## Results for crystals of three elements: band gap and bulk modulus

The table lists band gap and bulk modulus for 7 crystals of three elements, calculated with PBE+D3(BJ) in the unnamed plane-wave code.

```
crystal	structure	band gap (eV)	bulk modulus (GPa)
MgAl2O4	spinel	5.32	189
MgO2H2	P-3m1	4.51	50
ZnAl2O4	spinel	4.01	197
BaZrO3	cubic perovskite	3.22	155
CdAl2O4	spinel	2.80	181
LiInTe2	chalcopyrite	1.53	28
CsSnI3	cubic perovskite	0.26	18
```

The bulk modulus is highest for ZnAl2O4, at 197 GPa, and lowest for CsSnI3, at 18 GPa. Sorting by bulk modulus roughly sorts by band gap too: the higher the bulk modulus, the larger the band gap, on the whole. Exceptions exist, among them CdAl2O4 and MgO2H2. The bulk modulus of CdAl2O4 is higher (181 GPa versus 50 GPa), while its band gap is smaller (2.80 eV versus 4.51 eV).